### Calculated densities of states near the Fermi level for a set of crystals that contain sulfur

I calculated the densities of states near the Fermi level of 12 crystals that contain sulfur with PBE in SIESTA. The results are in the table. The crystal structures had been relaxed with PBEsol before these calculations. The mean atomic mass in the table is not a calculated result. It follows from the formula.

<table>
<tr><th>crystal</th><th>structure</th><th>mean atomic mass (u)</th><th>DOS within 0.2 eV of the Fermi level (states/eV per atom)</th></tr>
<tr><td>Cd4As2S</td><td>P3m1</td><td>90.22</td><td>0.08</td></tr>
<tr><td>NaAuS2</td><td>I4_1/amd</td><td>71.02</td><td>0.28</td></tr>
<tr><td>GaIn3S4</td><td>Cmmm</td><td>67.80</td><td>0.34</td></tr>
<tr><td>WSnS5</td><td>I4mm</td><td>66.12</td><td>0.39</td></tr>
<tr><td>GaSnSbS4</td><td>I-4m2</td><td>62.63</td><td>0.23</td></tr>
<tr><td>TaCrS4</td><td>Cmmm</td><td>60.20</td><td>0.38</td></tr>
<tr><td>CrMoGe2S2</td><td>P2/m</td><td>59.55</td><td>0.58</td></tr>
<tr><td>GaAgSO</td><td>P3m1</td><td>56.41</td><td>0.38</td></tr>
<tr><td>TaVS5</td><td>I4mm</td><td>56.03</td><td>0.57</td></tr>
<tr><td>YCoS3</td><td>cubic perovskite</td><td>48.80</td><td>1.08</td></tr>
<tr><td>NbVS4</td><td>I-4m2</td><td>45.35</td><td>0.49</td></tr>
<tr><td>Ti2S2O</td><td>P-6m2</td><td>35.17</td><td>0.94</td></tr>
</table>

Of the crystals in the table, YCoS3 has the highest density of states near the Fermi level, 1.08 states/eV per atom, and Cd4As2S the lowest density of states near the Fermi level, 0.08 states/eV per atom. As a tendency, a higher density of states near the Fermi level goes with a lower mean atomic mass. GaIn3S4 and GaSnSbS4 go against this. The density of states near the Fermi level of GaIn3S4 is higher (0.34 states/eV per atom against 0.23 states/eV per atom), but its mean atomic mass is higher (67.80 u against 62.63 u). A further exception is CrMoGe2S2 compared with NbVS4. CrMoGe2S2 has the higher density of states near the Fermi level (0.58 states/eV per atom versus 0.49 states/eV per atom), while its mean atomic mass of 59.55 u is higher than that of NbVS4, which is 45.35 u.